Calculated with rSCAN in VASP 6.6.1, the band gap, mean nearest-neighbour distance and density of 6 crystals of space group Fmm2 are collected in the table below. The mean atomic mass is not a calculated result but follows from the formula. Whether every crystal listed here can actually be made is not settled by these calculations. Some are known only on paper.

| crystal | mean atomic mass (u) | band gap (eV) | mean nearest-neighbour distance (Å) | density (g/cm³) |
|---|---|---|---|---|
| Si3Sn | 50.74 | 0.3 | 2.4172 | 3.41 |
| Mg2Ge2SeC2S | 41.12 | 0.8 | 2.1263 | 3.93 |
| Cs2SnBr3Cl3 | 81.18 | 2.2 | 2.8011 | 3.93 |
| NbW2Si4Ge2 | 79.80 | 0.0 | 2.6408 | 9.24 |
| W2MoSi4Ge2 | 80.14 | 0.0 | 2.5970 | 9.55 |
| W4Mo3 | 146.17 | 0.0 | 2.7373 | 15.32 |

- Band gap averages 0.0 eV among the 3 crystals that contain tungsten and 1.1 eV among the others.
- In most cases, the crystals whose band gap is larger have a lower density.
- Not every pair follows this. For Cs2SnBr3Cl3, the band gap is larger than for Si3Sn (2.2 eV against 0.3 eV), but the density is higher (3.93 g/cm³ against 3.41 g/cm³).